Results for nitrogen vacancies: maximum gap near the Fermi level and maximum atomic spin moment

The table lists the maximum gap near the Fermi level and maximum atomic spin moment of 7 nitrogen vacancies, which we calculate with LDA in SIESTA. The crystal structures come from an earlier relaxation with r2SCAN.

| crystal | crystal structure | defect | max. gap near the Fermi level (eV) | max. spin moment of an atom (μB) |
|---|---|---|---|---|
| Si3N4 | I-43d | N vacancy, cell of 27 atoms | 1.9 | 0.2 |
| Sc3Al4GaN8 | Cm | N vacancy (site 4 of 8), cell of 31 atoms | 0.9 | 0.2 |
| Zn4Si3GeN8 | P1 | N vacancy (site 2 of 8), cell of 31 atoms | 1.9 | 0.3 |
| AlBN2 | P3m1 | N vacancy (next to 1 B), cell of 35 atoms | 2.8 | 0.4 |
| AlGaB4N6 | Pm | N vacancy (site 3 of 6), cell of 23 atoms | 2.4 | 0.4 |
| BN | wurtzite | N vacancy, cell of 47 atoms | 3.8 | 0.5 |
| BaC2S2N2 | C2/c | N vacancy, cell of 27 atoms | 2.4 | 0.6 |

- As a tendency, the table pairs a larger maximum gap near the Fermi level with a larger maximum atomic spin moment.
- The N vacancy in AlBN2 and the N vacancy in BaC2S2N2 go against this tendency. The maximum gap near the Fermi level of the N vacancy in AlBN2 is larger (2.8 eV against 2.4 eV), yet its maximum atomic spin moment is smaller (0.4 μB against 0.6 μB).
- For the remaining crystals the mean maximum gap near the Fermi level is 1.8 eV, while for the 3 that contain boron it is 3.0 eV.
- Of all entries, the N vacancy in BN shows the largest maximum gap near the Fermi level (3.8 eV) and the N vacancy in Sc3Al4GaN8 the smallest maximum gap near the Fermi level (0.9 eV).